### Silicon vacancies: defect formation energy, maximum shift of a host atom and outward shift of the neighbours

For 8 silicon vacancies, the table gives the defect formation energy, maximum shift of a host atom and outward shift of the neighbours obtained from PBEsol calculations in VASP.

\begin{tabular}{lrrrrr}
\hline
crystal & crystal structure & defect & defect formation energy (eV) & max. shift of a host atom (Å) & mean outward shift of neighbours (Å) \\
\hline
ZrSiS & P4/nmm & Si vacancy, −2.4\% biaxial strain in the (001) plane, cell of 23 atoms & 2.12 & 0.1 & -0.1 \\
PdSi & Pnma & Si vacancy, cell of 31 atoms & 1.12 & 0.1 & 0.0 \\
CaPd2Si2 & I4/mmm & Si vacancy, cell of 24 atoms & 2.11 & 0.1 & 0.1 \\
PdPtSi2 & P2\_1/m & Si vacancy (site 1 of 2), cell of 31 atoms & 1.09 & 0.2 & 0.0 \\
WMoSi4 & Cmmm & Si vacancy (next to 2 Mo, 5 Si and 3 W), cell of 35 atoms & 3.07 & 0.2 & 0.0 \\
NiSi3P4 & I-42m & Si vacancy (site 1 of 2), cell of 31 atoms & 2.30 & 0.2 & -0.2 \\
Si4SnC5 & P3m1 & Si vacancy (site 3 of 4), cell of 29 atoms & 7.45 & 0.4 & 0.3 \\
Si & P6\_3/mmc & Si vacancy, cell of 47 atoms & 3.43 & 0.4 & -0.4 \\
\hline
\end{tabular}

- The highest defect formation energy in the table belongs to the Si vacancy in Si4SnC5 (7.45 eV), the lowest to the Si vacancy in PdPtSi2 (1.09 eV).
- The maximum shift of a host atom and the defect formation energy tend to rise together: crystals with a larger maximum shift of a host atom mostly show a higher defect formation energy.
- The tendency does not hold for the Si vacancy in PdPtSi2 and the Si vacancy in ZrSiS. Of the two, the Si vacancy in PdPtSi2 has the larger maximum shift of a host atom (0.2 Å against 0.1 Å), while its defect formation energy is lower: 1.09 eV against 2.12 eV.
- The 3 crystals that contain palladium have a mean defect formation energy of 1.44 eV, the others one of 3.67 eV.

All defects are taken as neutral, with energies referred to atoms exchanged with the pure elements.